GPAW calculations with revPBE gave the electron affinity, ionisation energy and band gap of the 18 films that contain zinc in the table. Before the property calculations, each structure was relaxed with PBEsol.

| crystal | crystal structure | film | electron affinity (eV) | ionisation energy (eV) | band gap (eV) |
|---|---|---|---|---|---|
| MgZnCdTe3(10-10) | P6_3mc | 11.6 Å | 3.516 | 5.241 | 1.73 |
| MgZnSe2(11-20) | – | 8 Å, Se at the surface | 3.389 | 5.953 | 2.56 |
| MgZnHgS3(11-20) | P3m1 | 4.0 Å | 3.292 | 6.270 | 2.98 |
| Zn4SeS3(11-20) | P3m1 | 5.7 Å | 3.248 | 5.978 | 2.73 |
| Zn2TeS(11-20) | R3m | 8.1 Å | 3.384 | 5.386 | 2.00 |
| ZnSe(110) | – | 8 Å, Se at the surface | 3.543 | 5.594 | 2.05 |
| MgZn2O3(010) | Imm2 | 19.4 Å | 4.347 | 5.979 | 1.63 |
| Mg2ZnS3(11-20) | P-3m1 | 9.1 Å | 3.736 | 4.899 | 1.16 |
| MgZn2HgS4(11-20) | P3m1 | 9.8 Å | 3.904 | 5.854 | 1.95 |
| MgZnO2(11-20) | P3m1 | 6.5 Å | 3.361 | 5.681 | 2.32 |
| ZnHgS2(11-20) | P3m1 | 7.9 Å | 4.134 | 5.824 | 1.69 |
| CdZnS2(11-20) | P3m1 | 9.8 Å | 3.848 | 5.989 | 2.14 |
| Zn2SeO(110) | – | 8 Å, O at the surface | 4.636 | 5.276 | 0.64 |
| ZnSnTeC(11-20) | R3m | 7.6 Å | 4.214 | 4.681 | 0.47 |
| ZnHgSe2(11-20) | P3m1 | 4.1 Å | 3.359 | 5.610 | 2.25 |
| ZnCdTeSe(11-20) | P3m1 | 6.4 Å | 3.446 | 5.432 | 1.99 |
| Zn2PI(11-20) | R3m | 4.0 Å | 2.917 | 5.695 | 2.78 |
| MgZn2CdS4(11-20) | P3m1 | 5.9 Å | 3.353 | 6.040 | 2.69 |

The largest band gap belongs to MgZnHgS3(11-20), at 2.98 eV, and the smallest band gap to ZnSnTeC(11-20), at 0.47 eV. Crystals with a larger band gap tend to have a smaller electron affinity. An exception: CdZnS2(11-20) has a larger band gap than MgZnCdTe3(10-10) (2.14 eV against 1.73 eV), yet its electron affinity is larger (3.848 eV against 3.516 eV). Compared with ZnHgSe2(11-20), MgZnSe2(11-20) too combines a larger band gap (2.56 eV against 2.25 eV) with a larger electron affinity (3.389 eV against 3.359 eV).